## Band gaps for a set of crystals of space group R3m that contain tellurium

The table lists the band gaps of 14 crystals of space group R3m that contain tellurium, calculated with PBE0 in VASP 6.6.1. Structural relaxation preceded these calculations and was carried out with PBEsol. The mean atomic mass is derived from the formula of each crystal and is not a calculated quantity.

```
crystal      mean atomic mass (u)  band gap (eV)
GePb4Te4Se                    149           1.31
HgCdTe2                       142           0.96
CdHgTeSe                      130           0.95
Ba4GeTe4Se                    121           2.00
GeSn3Te4                      117           0.93
Cd2TeSe                       108           1.73
Mg2Pb2TeSe3                   103           2.29
Mg2Hg2TeSe3                   102           1.47
ZnCdTeSe                       96           2.26
Zn3BeTe4                       89           3.23
Ge2TeSe                        88           1.05
Mg2Cd2TeSe3                    80           2.48
Mg2Zn2TeSe3                    68           2.18
Mg2Be2TeSe3                    54           2.53
```

Crystals with a higher mean atomic mass tend to have a smaller band gap. The tendency does not hold for GePb4Te4Se and GeSn3Te4. Although GePb4Te4Se has the higher mean atomic mass, 149 u compared with 117 u, its band gap of 1.31 eV is larger than the 0.93 eV of GeSn3Te4.

Moving down the group in the series Mg2Zn2TeSe3 2.18 eV, Mg2Cd2TeSe3 2.48 eV, Mg2Hg2TeSe3 1.47 eV, the band gap changes direction along the way. The band gap ranges from 0.93 eV for GeSn3Te4 to 3.23 eV for Zn3BeTe4. Zn3BeTe4 and Ge2TeSe have nearly the same mean atomic mass (89 u and 88 u), but their band gap differs clearly: 3.23 eV against 1.05 eV.